Calculated volume per atom and formation energy of crystals of space group Imm2

Listed below are the volume per atom and formation energy of 20 crystals of space group Imm2, as calculated in UPET 0.3.1 with PET-OMat-S. The column for the mean atomic mass is derived from the formula of each crystal rather than from the calculations.

| crystal | volume per atom (Å³) | mean atomic mass (u) | formation energy (eV/atom) |
|---|---|---|---|
| B3PN2 | 7.723 | 15.2 | -0.562 |
| Sc3AlInN5 | 11.267 | 34.7 | -1.289 |
| NbVN2 | 9.936 | 43.0 | -1.136 |
| HfTiMoN3 | 10.585 | 60.7 | -1.289 |
| AlCuAg | 14.698 | 66.1 | -0.106 |
| NbCd2C2 | 19.010 | 68.3 | 0.828 |
| AlGa4SbAs4 | 24.943 | 72.7 | -0.306 |
| Cu2GeSe3 | 22.313 | 72.8 | -0.245 |
| GaIn2SbN2 | 19.514 | 74.9 | 0.074 |
| Al4GaSb5 | 30.191 | 78.6 | -0.145 |
| Cd4HgS5 | 26.306 | 81.1 | -0.541 |
| Al2InSb2As | 29.796 | 81.2 | -0.207 |
| BaAl2In2 | 27.288 | 84.2 | -0.280 |
| Cd2WC2 | 19.140 | 86.5 | 0.961 |
| Al2Ga3Sb5 | 30.105 | 87.2 | -0.142 |
| Al4In4Bi4AsP3 | 29.898 | 98.2 | -0.086 |
| TaNbCo2Ru2 | 14.161 | 99.0 | -0.121 |
| HfPtSe2S2 | 22.947 | 99.3 | -0.843 |
| Sb2As2Te4SeS | 27.762 | 101.5 | 0.059 |
| GeBi2Te3Se | 35.326 | 136.1 | -0.114 |

Of the crystals in the table, GeBi2Te3Se has the largest volume per atom (35.326 Å³) and B3PN2 the smallest (7.723 Å³). On the whole, the volume per atom is larger where the mean atomic mass is higher.

The tendency does not hold for HfPtSe2S2 and Al4GaSb5. The mean atomic mass is 99.3 u for HfPtSe2S2 and 78.6 u for Al4GaSb5, but the volume per atom of HfPtSe2S2, 22.947 Å³, is smaller than the 30.191 Å³ of Al4GaSb5. Among the 5 crystals that contain nitrogen, the volume per atom averages 11.805 Å³, whereas the remaining crystals average 24.926 Å³. In mean atomic mass, Al4In4Bi4AsP3 and TaNbCo2Ru2 are almost equal, at 98.2 u and 99.0 u. In volume per atom, by contrast, they differ distinctly, at 29.898 Å³ and 14.161 Å³.